Using the unnamed code at the PBE level, the electronic permittivity, bulk modulus and static permittivity were obtained for 9 crystals that contain aluminium. They are listed below.

| crystal | structure | electronic relative permittivity | bulk modulus (GPa) | static relative permittivity |
|---|---|---|---|---|
| Al3As2P | Cmc2_1 | 9.043 | 72.1 | 11.22 |
| Sc3AlInN5 | R3m | 8.967 | 197.9 | 43.22 |
| YAlP2 | P3m1 | 8.598 | 60.1 | 12.28 |
| YAlInN3 | P-3m1 | 8.465 | 176.4 | 59.69 |
| Sc2Al3GaN6 | C2/m | 7.573 | 219.8 | 36.50 |
| Al2CS | R3m | 7.015 | 88.0 | 11.23 |
| ZnAlGaSe4 | I-4 | 6.931 | 37.4 | 10.06 |
| GaAlN2 | R-3m | 6.506 | 231.6 | 34.67 |
| Mg2AlIn3S8 | R-3m | 6.131 | 67.0 | 12.40 |

The extremes of bulk modulus are GaAlN2 with 231.6 GPa and ZnAlGaSe4 with 37.4 GPa. Crystals with a higher bulk modulus mostly have a higher static permittivity as well. GaAlN2 and YAlInN3 go against this: GaAlN2 has the higher bulk modulus (231.6 GPa against 176.4 GPa), yet its static permittivity is lower (34.67 against 59.69). For the 4 crystals that contain nitrogen, the mean bulk modulus is 206.4 GPa. The remaining crystals give 64.9 GPa.